Calculated band gap, work function and mean nearest-neighbour distance of films that contain aluminium

Calculations with PBE in VASP yield the band gap, work function and mean nearest-neighbour distance of the 11 films that contain aluminium in the table.

\begin{tabular}{lrrrrr}
\hline
crystal & crystal structure & film & band gap (eV) & work function (eV) & mean nearest-neighbour distance (Å) \\
\hline
AlNi(10-10) & R-3m & 3.9 Å & 0.000 & 4.4 & 2.400 \\
Al2CoNi(100) & I4/mmm & 6.1 Å & 0.000 & 4.8 & 2.452 \\
AlNiCu(010) & Imm2 & 8.3 Å & 0.000 & 4.3 & 2.462 \\
AlFe2W(110) & Heusler & 6.2 Å & 0.000 & 4.7 & 2.469 \\
Al2Ni(10-10) & – & 7 Å, Ni at the surface & 0.000 & 4.5 & 2.513 \\
AlGaBiAs(11-20) & R3m & 6.5 Å & 0.000 & 4.6 & 2.560 \\
AlAg(10-11) & R-3m & 5.1 Å & 0.000 & 4.3 & 2.675 \\
Al12Mo(001) & Im-3 & 7.6 Å & 0.000 & 4.1 & 2.690 \\
Al3CuSn(001) & – & 12 Å, Sn at the surface & 0.000 & 4.0 & 2.701 \\
MgAl4(10-11) & R-3m & 7.6 Å & 0.000 & 3.9 & 2.751 \\
Mg2Al3In(11-20) & – & 9 Å, In at the surface & 0.000 & 4.0 & 2.873 \\
\hline
\end{tabular}

The mean nearest-neighbour distance of Mg2Al3In(11-20), 2.873 Å, is the largest in the table, and that of AlNi(10-10), 2.400 Å, is the smallest. On the whole, the work function falls as the mean nearest-neighbour distance rises, though not in every case. An exception is AlFe2W(110): its mean nearest-neighbour distance is larger than that of AlNi(10-10) (2.469 Å against 2.400 Å), yet its work function is larger (4.7 eV against 4.4 eV).